**Crystals of four elements: effective electron mass and band gap**

Calculations with vdW-DF2, run in SIESTA 5.4.2, provide the effective electron mass and band gap of the 11 crystals of four elements listed below.

| crystal | electron mass (mₑ) | band gap (eV) |
|---|---|---|
| Ba3Hf2SnO9 (P4/mmm) | 0.38 | 1.4 |
| Li2ZnCdF6 (R3) | 0.53 | 4.0 |
| Zn3CdSe2S2 (P3m1) | 0.08 | 0.4 |
| ScTaSi2O8 (I-4m2) | 1.94 | 3.3 |
| NaCNO (R3m) | 0.60 | 4.2 |
| Ba2TaBiO6 (R-3) | 0.49 | 2.7 |
| NaH2IO2 (Cmcm) | 0.73 | 2.1 |
| Li8PH2N (I-4) | 0.49 | 1.7 |
| HfIn2SiO7 (Cm) | 0.40 | 2.1 |
| ZrTiPb2O6 (Cm) | 0.56 | 2.8 |
| Ca2ZnCdO4 (P-42m) | 0.30 | 1.5 |

The effective electron mass ranges from 0.08 mₑ for Zn3CdSe2S2 to 1.94 mₑ for ScTaSi2O8. A larger band gap is usually accompanied by a larger effective electron mass in this table. Not every crystal fits. Li2ZnCdF6 has a larger band gap than NaH2IO2 (4.0 eV against 2.1 eV), but a smaller effective electron mass (0.53 mₑ against 0.73 mₑ).